### Sheets that contain selenium and their density of states near the Fermi level and interlayer binding energy

For 6 sheets that contain selenium we ran rev-vdW-DF2 calculations in VASP. The table shows the resulting density of states near the Fermi level and interlayer binding energy.

```
crystal                             form  DOS within 0.2 eV of the Fermi level (states/eV per atom)  binding energy of the two layers (J/m²)
NbTeSe              parallel, Se over Nb                                                      1.038                                    0.434
TiSe2               parallel, Se over Ti                                                      0.313                                    0.329
HfTeSe              parallel, Se over Se                                                      0.237                                    0.333
HgGeSe2    turned 180°, Se over a hollow                                                      0.196                                    0.389
GeBiSbSe4  parallel, Se over a deeper Se                                                      0.120                                    0.337
GeSb2Se4   parallel, Se over a deeper Se                                                      0.119                                    0.349
```

- The highest density of states near the Fermi level in the table belongs to NbTeSe (1.038 states/eV per atom). The lowest density of states near the Fermi level belongs to GeSb2Se4 (0.119 states/eV per atom).
- Knowing the density of states near the Fermi level of one of these crystals tells you little about its interlayer binding energy.
- Taking only the 3 crystals that contain germanium, the mean density of states near the Fermi level comes to 0.145 states/eV per atom. The rest of the table gives 0.529 states/eV per atom.